Values of mean nearest-neighbour distance and density for crystals of space group Pmm2 that contain antimony

For 17 crystals of space group Pmm2 that contain antimony, the table gives the mean nearest-neighbour distance and density as calculated with PBEsol in SIESTA. The mean atomic mass comes from the formula, not from the calculations.

| crystal | mean atomic mass (u) | mean nearest-neighbour distance (Å) | density (g/cm³) |
|---|---|---|---|
| Al3InSb4 | 85 | 2.6943 | 4.594 |
| Cu12Sn3Sb | 78 | 2.5840 | 9.243 |
| GaSbAsP | 74 | 2.4879 | 4.670 |
| Ga2InSbAsP | 80 | 2.4928 | 5.162 |
| Cu3Pt3SnSb | 127 | 2.6861 | 13.664 |
| Ga3InSb4 | 101 | 2.6855 | 5.505 |
| AlIn2BSb4 | 94 | 2.5395 | 5.405 |
| Zn3Pt3SnSb | 128 | 2.6700 | 12.809 |
| In3SbP2 | 88 | 2.6154 | 5.086 |
| Ag3Sb | 111 | 2.9166 | 9.671 |
| ZnSnSbP | 84 | 2.5105 | 5.180 |
| TaNb3Sb4 | 118 | 2.7880 | 9.354 |
| AlAg6Sb | 99 | 2.8465 | 9.435 |
| Ag3Pt3SnSb | 144 | 2.8367 | 13.682 |
| Zn3Pt3Sb2 | 128 | 2.6546 | 12.609 |
| Ni6Sn2BiSb | 92 | 2.4789 | 9.832 |
| In2BiSb | 140 | 3.0595 | 8.049 |

- The density of Ag3Pt3SnSb, 13.682 g/cm³, is the highest in the table, and that of Al3InSb4, 4.594 g/cm³, is the lowest.
- Crystals with a higher mean atomic mass tend to have a higher density as well.
- An exception is In2BiSb: its mean atomic mass is higher than that of Ni6Sn2BiSb (140 u against 92 u), yet its density is lower (8.049 g/cm³ against 9.832 g/cm³).
- In2BiSb is less dense than Ni6Sn2BiSb despite its heavier atoms, because they take up more room: 28.902 Å³ per atom against 15.543 Å³. As density is mean atomic mass over volume per atom, this accounts for the difference.
- For the 4 crystals that contain platinum, the density averages 13.191 g/cm³. The remaining crystals average 7.014 g/cm³.